# Formation energy, maximum atomic spin moment and volume per atom computed for crystals that contain germanium

Below are the formation energy, maximum atomic spin moment and volume per atom of 13 crystals that contain germanium. The calculations used PBE as implemented in VASP.

```
crystal,structure,formation energy (eV/atom),max. spin moment of an atom (μB),volume per atom (Å³)
Cr6Co16Ge7,Fm-3m,0.042,2.68,12.4
Mn16AlGe12,Cm,0.028,2.67,13.8
LaCr4Fe5Ge4,I4/mcm,-0.106,1.87,14.1
Mn3Ni3Ge2,Amm2,-0.127,2.24,12.0
V3Rh4Ge6,I4/mmm,-0.143,0.73,15.6
LiFe6Ge4,R-3m,-0.185,2.02,13.0
V9Ni2Ru2Ge,I4/mcm,-0.197,0.00,13.3
V4Co7Ge6,Im-3m,-0.210,0.90,12.8
YMn6Si3Ge2Sn,P-6m2,-0.312,2.05,14.5
Zr2Mn3Ge,Ama2,-0.357,1.50,15.1
HfV3Si3Ge,Pm,-0.388,0.58,14.7
Ca2Ni3Ge2,Pmma,-0.507,0.00,18.1
Zr3Co2Ge3,Cmcm,-0.714,0.29,16.5
```

Of all entries, Cr6Co16Ge7 has the highest formation energy (0.042 eV/atom) and Zr3Co2Ge3 the lowest formation energy (-0.714 eV/atom). Compared pair by pair, the crystal whose formation energy is higher usually has the larger maximum atomic spin moment too. V3Rh4Ge6 and YMn6Si3Ge2Sn go against this tendency. V3Rh4Ge6 has the higher formation energy (-0.143 eV/atom against -0.312 eV/atom), yet its maximum atomic spin moment is smaller: 0.73 μB against 2.05 μB.